For 9 crystals of space group I-4m2, the following table gives the volume per atom and density as calculated with PBEsol in Quantum ESPRESSO. The mean atomic mass in the table is not a result of the calculations but follows from the formula.

| crystal | volume per atom (Å³) | mean atomic mass (u) | density (g/cm³) |
|---|---|---|---|
| SiPbO4 | 12.158 | 49.88 | 6.81 |
| Ga2InB2N5 | 9.572 | 34.59 | 6.00 |
| Cd4HgSe5 | 28.383 | 104.51 | 6.11 |
| RbMg2AsSe | 31.773 | 57.59 | 3.01 |
| Ga4InSb5 | 29.715 | 100.25 | 5.60 |
| Mg2ZnTe3 | 31.474 | 82.80 | 4.37 |
| LiCr4AsO8 | 10.390 | 29.85 | 4.77 |
| Zr4CN2 | 13.862 | 57.85 | 6.93 |
| ZnCr4CuO8 | 9.988 | 33.21 | 5.52 |

The volume per atom is largest for RbMg2AsSe, at 31.773 Å³, and smallest for Ga2InB2N5, at 9.572 Å³. The mean atomic mass and the volume per atom largely go together: a higher mean atomic mass usually comes with a larger volume per atom. Compared with RbMg2AsSe, Cd4HgSe5 has a higher mean atomic mass, 104.51 u against 57.59 u, but a volume per atom that is smaller, 28.383 Å³ against 31.773 Å³. The same happens for Ga2InB2N5 and LiCr4AsO8. Here Ga2InB2N5 has the higher mean atomic mass of the two, 34.59 u against 29.85 u for LiCr4AsO8, and yet its volume per atom is smaller, at 9.572 Å³ compared with 10.390 Å³. Although RbMg2AsSe and Zr4CN2 share almost the same mean atomic mass (57.59 u and 57.85 u), their volume per atom is clearly different, 31.773 Å³ and 13.862 Å³. For the crystals that contain oxygen, 3 in number, the mean volume per atom is 10.845 Å³, while the remaining crystals average 24.130 Å³.